Values of in-plane Young's modulus and band gap for sheets that contain sulfur

This table covers 10 sheets that contain sulfur. For each it gives in-plane Young's modulus and band gap, as calculated with r2SCAN using GPAW.

| crystal | in-plane Young's modulus (N/m) | band gap (eV) |
|---|---|---|
| Ge2Bi2S5 | 139.97 | 0.902 |
| TaSeS | 104.49 | 0.000 |
| NbS2 | 91.90 | 0.000 |
| AlGa2In3Se3S3 | 67.56 | 2.391 |
| PdS2 | 65.86 | 1.379 |
| ZnSnS2 | 64.54 | 1.959 |
| NbS2Br2 | 49.52 | 1.877 |
| ReSeS | 45.49 | 0.000 |
| NbS2I2 | 41.74 | 1.734 |
| SnTeS | 34.07 | 0.000 |

The in-plane Young's modulus and the band gap show no clear relation here. The in-plane Young's modulus ranges from 34.07 N/m for SnTeS to 139.97 N/m for Ge2Bi2S5.